The table lists work function and density of states near the Fermi level for 12 films with (001) faces, calculated with LDA in CP2K. Structures were relaxed beforehand with PBE.

| crystal | crystal structure | film | work function (eV) | DOS within 0.2 eV of the Fermi level (states/eV per atom) |
|---|---|---|---|---|
| Fe(001) | bcc | 7.1 Å | 3.375 | 0.97 |
| MnSi(001) | P2_13 | 9.1 Å | 4.290 | 0.61 |
| Ti3Al2Ga(001) | P2/m | 6.9 Å | 4.505 | 1.30 |
| Ga2Ni3Sn2(001) | C2/m | 4.9 Å | 4.524 | 0.66 |
| NiSi(001) | Pnma | 8.4 Å | 4.551 | 0.48 |
| TiAl4(001) | Immm | 7.0 Å | 4.660 | 1.05 |
| TiSi2(001) | Cmcm | 9.0 Å | 4.690 | 0.36 |
| AlCu(001) | C2/m | 4.3 Å | 4.819 | 0.40 |
| TiC(001) | rock salt | 13.0 Å | 4.933 | 0.13 |
| Cu(001) | fcc | 5.4 Å | 5.016 | 0.33 |
| MoP4(001) | C2/c | 8.2 Å | 5.236 | 0.39 |
| VO2(001) | P4_2/mnm | 4.3 Å | 5.323 | 0.41 |

As the density of states near the Fermi level rises, the work function mostly falls. The trend does not hold for TiAl4(001) and MnSi(001). TiAl4(001) has the higher density of states near the Fermi level, 1.05 states/eV per atom against 0.61 states/eV per atom, but its work function is larger, 4.660 eV against 4.290 eV. At 5.323 eV, the work function of VO2(001) is the largest work function in the table. At 3.375 eV, that of Fe(001) is the smallest work function.